This table gives calculated values of the work function and density of states near the Fermi level for 9 single layers. All values come from r2SCAN+D3(BJ)-ATM calculations run in the unnamed plane-wave code.

| crystal | work function (eV) | DOS within 0.2 eV of the Fermi level (states/eV per atom) |
|---|---|---|
| Nb2PdSe2S4 | 5.444 | 0.169 |
| TaWS4 | 5.976 | 0.348 |
| TaSnS4 | 5.588 | 0.385 |
| VWS4 | 5.980 | 0.437 |
| NbSnS4 | 5.744 | 0.447 |
| ReMoS4 | 4.590 | 0.527 |
| NbMoSe4 | 5.642 | 0.543 |
| Ta5Te2 | 3.812 | 0.599 |
| TaS2 | 6.060 | 0.724 |

The work function does not follow the density of states near the Fermi level in any clear way here.